# Mean nearest-neighbour distance and elastic constant C33 in a set of crystals that contain lead

Listed here are 6 crystals that contain lead with their mean nearest-neighbour distance and elastic constant C33, calculated at the SevenNet-l3i5 level using SevenNet 0.13.0.

| crystal | structure | mean nearest-neighbour distance (Å) | C33 (GPa) |
|---|---|---|---|
| ZrPb3 | I4/mmm | 3.2313 | 80.0 |
| CdFeCoPb | P4mm | 2.7464 | 109.3 |
| ZnPbTeSe | P3m1 | 2.7184 | 54.4 |
| Ba2SnPbO6 | I4/m | 2.2536 | 218.1 |
| Zr2HfPb3O9 | P3m1 | 2.1307 | 170.7 |
| TiVPb2O6 | P4/mmm | 2.1251 | 263.6 |

Crystals with a larger mean nearest-neighbour distance mostly have a lower elastic constant C33. The tendency does not hold for ZrPb3 and ZnPbTeSe. The mean nearest-neighbour distance is 3.2313 Å for ZrPb3 and 2.7184 Å for ZnPbTeSe, so it is larger for ZrPb3, whereas the elastic constant C33 of ZrPb3 (80.0 GPa) is higher than that of ZnPbTeSe (54.4 GPa). Of the crystals in the table, ZrPb3 has the largest mean nearest-neighbour distance (3.2313 Å) and TiVPb2O6 the smallest (2.1251 Å). The mean nearest-neighbour distance does not separate Zr2HfPb3O9 and TiVPb2O6 (2.1307 Å against 2.1251 Å), but the elastic constant C33 does, at 170.7 GPa and 263.6 GPa.

These calculations say nothing about whether every crystal listed can be made, and some exist only on paper.